Calculated shear modulus, formation energy, elastic constant C13 and density of states near the Fermi level of crystals that contain hafnium

All entries in the table come from PBEsol calculations in the unnamed code and give the shear modulus, formation energy, elastic constant C13 and density of states near the Fermi level of 9 crystals that contain hafnium.

```
crystal,structure,shear modulus (GPa),formation energy (eV/atom),C13 (GPa),DOS within 0.2 eV of the Fermi level (states/eV per atom)
HfZn2Ga,P4/mmm,74.78,-0.3757,74,0.279
HfTiPC,P3m1,62.66,-0.8982,143,0.586
Hf2AgSb3,P-4m2,44.43,-0.3843,69,0.490
HfNbGe2,P4/mmm,54.43,-0.3852,40,0.600
Zr2HfTiN4,P4/mmm,170.20,-1.8742,107,0.378
HfTi2MoN4,P4mm,142.78,-1.4793,128,0.476
ScHfAl,P4/nmm,22.96,-0.1957,47,0.891
Hf4CN2,I4/mmm,124.40,-1.3908,122,0.467
Hf2TiCN2,P-3m1,186.49,-1.5884,159,0.335
```

The formation energy is usually lower where the shear modulus is higher. HfZn2Ga runs against this trend: its shear modulus is higher than that of HfNbGe2 (74.78 GPa against 54.43 GPa), yet its formation energy is higher (-0.3757 eV/atom against -0.3852 eV/atom). Values of shear modulus range from 22.96 GPa for ScHfAl to 186.49 GPa for Hf2TiCN2.